# Computed Young's modulus, Debye temperature and mean nearest-neighbour distance across crystals that contain strontium

Calculated values of Young's modulus, Debye temperature and mean nearest-neighbour distance are given for 7 crystals that contain strontium. The calculations used PET-OMat-S+D3(BJ) in UPET.

```
crystal      structure  Young's modulus (GPa)  elastic Debye temperature (K)  mean nearest-neighbour distance (Å)
SrCaH4          P4/mmm                     77                            485                                 2.39
SrScGeH          P-6m2                     76                            323                                 2.43
SrH2          fluorite                     68                            397                                 2.51
Sr3SbCl3         Pm-3m                     46                            240                                 3.12
Ba3SrS6           Imm2                     46                            226                                 2.66
Cs5Sr2Bi2Sb       I4mm                     20                            119                                 3.74
Cs5Sr2Bi3       I4/mmm                     19                            112                                 3.77
```

Where the Debye temperature is higher, the Young's modulus is mostly higher too. SrH2 and SrScGeH run against this: SrH2 has the higher Debye temperature (397 K against 323 K), yet its Young's modulus is lower, 68 GPa against 76 GPa. Of all the entries, SrCaH4 has the highest Debye temperature, at 485 K. The lowest Debye temperature, 112 K, is found for Cs5Sr2Bi3.